This page collects calculated elastic constant C12 and longitudinal speed of sound for 16 crystals of space group P3m1. The calculations used PET-MAD-S 1.6 in UPET 0.3.1.

\begin{tabular}{lrr}
\hline
crystal & C12 (GPa) & longitudinal speed of sound (km/s) \\
\hline
Al5GeSn2 & 47 & 4.2 \\
GaInBi2 & 28 & 2.9 \\
HgCdTe2 & 32 & 2.9 \\
MgZnSeS & 47 & 5.0 \\
Cd3Hg3Te4Se2 & 31 & 2.9 \\
Ru2Mo2P3C & 153 & 6.9 \\
MgZnCd4S6 & 51 & 4.5 \\
GaInSbAs & 37 & 4.0 \\
TiTa2Nb3N6 & 124 & 7.4 \\
Al2Ga2SbAs3 & 42 & 4.9 \\
Hf3Mo3C2N4 & 123 & 6.6 \\
CuPtIrRu & 175 & 4.8 \\
Al3Ga3Sb5As & 36 & 4.4 \\
Al3AsP2 & 46 & 6.9 \\
In2CS & 52 & 4.6 \\
Hf3Al2WC2 & 63 & 5.3 \\
\hline
\end{tabular}

The elastic constant C12 ranges from 28 GPa for GaInBi2 to 175 GPa for CuPtIrRu. In this table, elastic constant C12 and longitudinal speed of sound tend to rise together.

CuPtIrRu breaks the pattern when set beside Al3AsP2. Its elastic constant C12 is higher (175 GPa against 46 GPa). Its longitudinal speed of sound, however, is lower (4.8 km/s against 6.9 km/s). Averaged over the 4 crystals that contain gallium, the elastic constant C12 is 36 GPa. For the rest it is 79 GPa.